## Computed density, minimum optical phonon frequency and volume per atom for a set of crystals that contain copper

The table lists the density, minimum optical phonon frequency and volume per atom of 12 crystals that contain copper, calculated with SevenNet-l3i5 in SevenNet 0.13.0.

| crystal | structure | density (g/cm³) | min. optical phonon at Γ (cm⁻¹) | volume per atom (Å³) |
|---|---|---|---|---|
| NiCu2Ag3Bi2 | R3m | 10.372 | -29.4 | 18.6 |
| CuRu | WC type | 10.221 | 83.5 | 13.4 |
| NiCu2PdSn4 | P-3m1 | 8.376 | 56.0 | 19.0 |
| Cu3P | ReO3 type | 4.452 | -127.3 | 20.7 |
| Cu4SiGeO8 | P3m1 | 5.215 | -141.6 | 11.0 |
| Zn4GaCuO6 | P2/m | 6.548 | -123.8 | 10.4 |
| RbCuSe | half-Heusler | 4.368 | -61.5 | 28.9 |
| V2FeCuO7 | C2 | 4.079 | -36.8 | 12.3 |
| CoCu2Au | F-43m | 11.894 | 107.8 | 13.4 |
| Cu2PdPt | C2/m | 12.809 | 95.2 | 13.9 |
| NiCuAgPd | Cm | 9.855 | 91.1 | 14.2 |
| VAlCu4O8 | P2/m | 5.223 | -175.2 | 10.4 |

The density ranges from 4.079 g/cm³ for V2FeCuO7 to 12.809 g/cm³ for Cu2PdPt. Crystals with a higher density generally have a higher minimum optical phonon frequency as well, though not without exception.

The tendency does not hold for VAlCu4O8 and V2FeCuO7. Although VAlCu4O8 has a higher density (5.223 g/cm³, against 4.079 g/cm³ for V2FeCuO7), its minimum optical phonon frequency of -175.2 cm⁻¹ is lower than the -36.8 cm⁻¹ of V2FeCuO7. Splitting the table, the 4 crystals that contain oxygen give a mean density of 5.266 g/cm³, while the others give 9.043 g/cm³.

Convention used here: a negative phonon frequency is an imaginary one. A structure with such a frequency is not stable in this form.